Memo on band gap, mean nearest-neighbour distance and density of crystals of four elements

The band gap, mean nearest-neighbour distance and density of 12 crystals of four elements are tabulated below. I obtained them from calculations with r2SCAN+D3(BJ), carried out in VASP.

| crystal | structure | band gap (eV) | mean nearest-neighbour distance (Å) | density (g/cm³) |
|---|---|---|---|---|
| AlGa2BN4 | Pmm2 | 2.635 | 1.69 | 4.039 |
| NaNbSe2O7 | Cmcm | 2.825 | 1.81 | 4.274 |
| LiGeBSe4 | I-4 | 2.142 | 2.17 | 4.365 |
| AlGaIn2P4 | R3m | 1.295 | 2.41 | 4.122 |
| W2Mo2SeS7 | P3m1 | 0.810 | 2.41 | 6.555 |
| TaW3TeS7 | Cm | 0.000 | 2.44 | 7.801 |
| TiSiP2I2 | Pm | 0.000 | 2.45 | 4.112 |
| WMoTeSe3 | C2/m | 0.825 | 2.56 | 8.197 |
| ZrHfSe3S | Cm | 0.757 | 2.61 | 6.049 |
| HfTiTe2Se2 | Pm | 0.000 | 2.65 | 6.748 |
| Bi2Sb2Se3S3 | R3m | 0.682 | 2.78 | 6.225 |
| Bi4Te4SeS | P2/m | 0.565 | 3.03 | 7.470 |

Crystals with a larger mean nearest-neighbour distance tend to have a smaller band gap, though not in every case. Not every crystal fits. Compared with TaW3TeS7, ZrHfSe3S has a larger mean nearest-neighbour distance (2.61 Å versus 2.44 Å) but a larger band gap (0.757 eV versus 0.000 eV). A further counterexample is Bi2Sb2Se3S3 compared with TiSiP2I2. The mean nearest-neighbour distance of Bi2Sb2Se3S3 is larger (2.78 Å vs. 2.45 Å), while its band gap of 0.682 eV is larger than the 0.000 eV I computed for TiSiP2I2. With values of 2.41 Å and 2.44 Å, AlGaIn2P4 and TaW3TeS7 are almost equal in mean nearest-neighbour distance, yet their band gap differs clearly: 1.295 eV against 0.000 eV. Bi4Te4SeS has the largest mean nearest-neighbour distance in the table, at 3.03 Å, and AlGa2BN4 the smallest mean nearest-neighbour distance, at 1.69 Å. Some of these crystals exist only on paper, and calculations like these do not show which of them can be made.